# Crystals of space group P3m1 that contain arsenic: calculated elastic constant C44 and estimated Vickers hardness

Calculations with PET-MAD-S 1.6 in UPET supply the elastic constant C44 and estimated Vickers hardness of 11 crystals of space group P3m1 that contain arsenic, and the table collects the results. The mean atomic mass requires no calculation of the crystal at all, since it follows from the formula.

```
crystal      C44 (GPa)  estimated Vickers hardness (GPa)  mean atomic mass (u)
Al3AsP2           39.5                               6.8                  36.3
Al3In3Sb5As       21.9                               3.6                  92.4
Al6AsP5           41.0                               7.0                  32.6
GaIn2As2P         27.7                               4.6                  80.0
In2AsP            23.0                               4.2                  83.9
Al3As2P           36.8                               6.3                  43.6
Al2GaAs2N         41.1                               6.3                  47.9
AlInSbAs          19.4                               3.8                  84.6
In3As2P           22.3                               3.9                  87.5
Ga3As2P           37.9                               6.5                  65.0
Al2Ga2SbAs3       31.0                               5.6                  67.5
```

The two ends of the table in estimated Vickers hardness are Al6AsP5, with 7.0 GPa, and Al3In3Sb5As, with 3.6 GPa, the former having the highest estimated Vickers hardness and the latter the lowest estimated Vickers hardness. If we order the crystals by estimated Vickers hardness, we see that those with a higher estimated Vickers hardness mostly have a lower mean atomic mass, though not in every case. Ga3As2P and Al3As2P run against this tendency. Ga3As2P has the higher estimated Vickers hardness (6.5 GPa against 6.3 GPa), while its mean atomic mass of 65.0 u is higher than the 43.6 u of Al3As2P. Along Al3As2P 6.3 GPa, Ga3As2P 6.5 GPa, In3As2P 3.9 GPa, where only one element changes down its group, the estimated Vickers hardness changes direction along the way rather than moving steadily.